# Survey of crystals that contain barium: maximum zone-centre phonon frequency without LO shift and mean nearest-neighbour distance

Below are 12 crystals that contain barium with their maximum zone-centre phonon frequency without LO shift and mean nearest-neighbour distance. Every value comes from a MACE-MPA-0 calculation in MACE 0.3.16.

| crystal | structure | max. phonon at Γ, no LO shift (cm⁻¹) | mean nearest-neighbour distance (Å) |
|---|---|---|---|
| Ba2ZrSi2O8 | P4bm | 1016 | 1.84 |
| BaNb6O16 | Amm2 | 830 | 1.99 |
| Ba2Ca2ZnPd3O8 | P4/mmm | 760 | 2.14 |
| BaRu3Pb2O9 | P4/mmm | 596 | 2.16 |
| Ba2MgWO6 | Fm-3m | 773 | 2.17 |
| Ba3Ti2SnO9 | Cmmm | 694 | 2.17 |
| Ba3CaNb2O9 | P6_3/mmc | 808 | 2.18 |
| Ba2ScRuO6 | Fm-3m | 718 | 2.19 |
| BaSrNbPbO6 | Pmmm | 668 | 2.23 |
| Ba2HfO4 | I4/mmm | 522 | 2.27 |
| BaPd2SbP | P4mm | 230 | 2.72 |
| BaSe | rock salt | 106 | 3.33 |

The maximum zone-centre phonon frequency without LO shift and the mean nearest-neighbour distance tend to move in opposite directions: a higher maximum zone-centre phonon frequency without LO shift usually comes with a smaller mean nearest-neighbour distance. Ba3CaNb2O9 and BaRu3Pb2O9 go against the tendency. With 808 cm⁻¹ against 596 cm⁻¹, the maximum zone-centre phonon frequency without LO shift of Ba3CaNb2O9 is higher, while its mean nearest-neighbour distance, 2.18 Å, is larger than that of BaRu3Pb2O9, 2.16 Å. The maximum zone-centre phonon frequency without LO shift ranges from 106 cm⁻¹ for BaSe to 1016 cm⁻¹ for Ba2ZrSi2O8.